This table covers 9 crystals that contain scandium. Its columns give the formation energy and volume per atom. The numbers come from MACE-MPA-0+D3(BJ) calculations run in MACE. Note the mean atomic mass in the table. It depends only on the formula and is not a calculation result.

```json
[
  {"crystal": "La2ScAlO6", "structure": "R-3", "formation energy (eV/atom)": -3.6667, "mean atomic mass (u)": 44.58, "volume per atom (Å³)": 12.00},
  {"crystal": "LaScHf2O7", "structure": "C2", "formation energy (eV/atom)": -3.6485, "mean atomic mass (u)": 59.35, "volume per atom (Å³)": 15.55},
  {"crystal": "LaScO3", "structure": "C2/m", "formation energy (eV/atom)": -3.6451, "mean atomic mass (u)": 46.37, "volume per atom (Å³)": 14.50},
  {"crystal": "ScAlO3", "structure": "P3m1", "formation energy (eV/atom)": -3.3418, "mean atomic mass (u)": 23.99, "volume per atom (Å³)": 11.22},
  {"crystal": "PrSc3B4O12", "structure": "R32", "formation energy (eV/atom)": -3.2442, "mean atomic mass (u)": 25.55, "volume per atom (Å³)": 11.15},
  {"crystal": "ScHO2", "structure": "P2_1/m", "formation energy (eV/atom)": -2.8111, "mean atomic mass (u)": 19.49, "volume per atom (Å³)": 9.09},
  {"crystal": "Ba2ScBiO6", "structure": "R-3", "formation energy (eV/atom)": -2.6689, "mean atomic mass (u)": 62.46, "volume per atom (Å³)": 14.97},
  {"crystal": "Sc2Se3", "structure": "R-3m", "formation energy (eV/atom)": -1.7036, "mean atomic mass (u)": 65.37, "volume per atom (Å³)": 23.02},
  {"crystal": "Sc3GaN4", "structure": "Cmmm", "formation energy (eV/atom)": -1.6134, "mean atomic mass (u)": 32.58, "volume per atom (Å³)": 10.78}
]
```

The formation energy and the volume per atom do not follow each other in any clear way. Knowing one does not tell you the other in this table.